For each of 6 films with (001) faces that contain hydrogen, the table gives the surface energy, ionisation energy, electron affinity and band gap as calculated with PBEsol in Quantum ESPRESSO.

| crystal | crystal structure | film | surface energy (J/m²) | ionisation energy (eV) | electron affinity (eV) | band gap (eV) |
|---|---|---|---|---|---|---|
| Li4HN(001) | I4_1/a | 9.8 Å | 0.880 | 2.4 | 1.4 | 1.01 |
| Cs3HF2(001) | Immm | 19.2 Å | 0.269 | 2.9 | 0.7 | 2.22 |
| RbH(001) | rock salt | 11.9 Å | 0.128 | 3.5 | 0.7 | 2.78 |
| NaH(001) | rock salt | 21.6 Å | 0.233 | 4.2 | 0.9 | 3.24 |
| NaBH4(001) | P4_2/nmc | 11.6 Å | 0.159 | 6.7 | 1.0 | 5.79 |
| AlHO2(001) | Pa-3 | 4.8 Å | 0.597 | 6.8 | 2.5 | 4.32 |

- The ionisation energies and band gaps broadly rise together: crystals with a higher ionisation energy mostly show a larger band gap.
- Compare AlHO2(001) with NaBH4(001): the ionisation energy is 6.8 eV for AlHO2(001) and 6.7 eV for NaBH4(001), so higher for AlHO2(001), whereas the band gap of AlHO2(001), 4.32 eV, is smaller than that of NaBH4(001), 5.79 eV.
- The highest ionisation energy in the table belongs to AlHO2(001), at 6.8 eV, and the lowest to Li4HN(001), at 2.4 eV.